Summary of calculated distance to the site's neighbours and change in volume per atom in point defects in crystals that contain selenium

We calculated the distance to the site's neighbours and change in volume per atom of 13 point defects in crystals that contain selenium with PBEsol, using VASP 6.6.1, and collect the results here.

```
crystal     crystal structure                                                            defect  mean distance to neighbours (Å)  change in volume (%)
CdSeO3                   Pnma                                                           8.33% N                            1.755                   0.8
Sc2SeSO                P6_3mc                                                          8.33% Ca                            2.284                   3.2
Cd3HgSeS3                 R3m                                        Al-doped, cell of 32 atoms                            2.345                  -0.6
Cd4Se3S                   R3m                                        Zn-doped, cell of 32 atoms                            2.427                  -1.4
Hg8Se3S5                 P3m1                                                          6.67% As                            2.544                   0.3
Al2Se3                     Cc                                                          16.7% Sb                            2.591                   2.1
MgSe                 wurtzite                                        Cl-doped, cell of 36 atoms                            2.641                   0.9
Cd2SeS                 P4/mmm                                                            25% As                            2.793                   1.3
Mg5ZnSe6               P4/mmm                                        In-doped, cell of 48 atoms                            2.807                   1.3
MnSe                rock salt                                        Bi-doped, cell of 28 atoms                            2.840                   1.1
Mg2CdSnSe4             P4/mmm                                                            25% Cl                            2.856                   2.2
BaTiSe3                  P3m1                                                          16.7% As                            3.025                   0.1
SrSe                   I4/mmm  K-doped, +3% biaxial strain in the (001) plane, cell of 32 atoms                            3.255                   0.2
```

In this table there is no clear relation between the change in volume per atom and the distance to the site's neighbours. In this table, Sc2SeSO with 8.33% Ca has the largest change in volume per atom, at 3.2 %, and Zn-doped Cd4Se3S the smallest, at -1.4 %.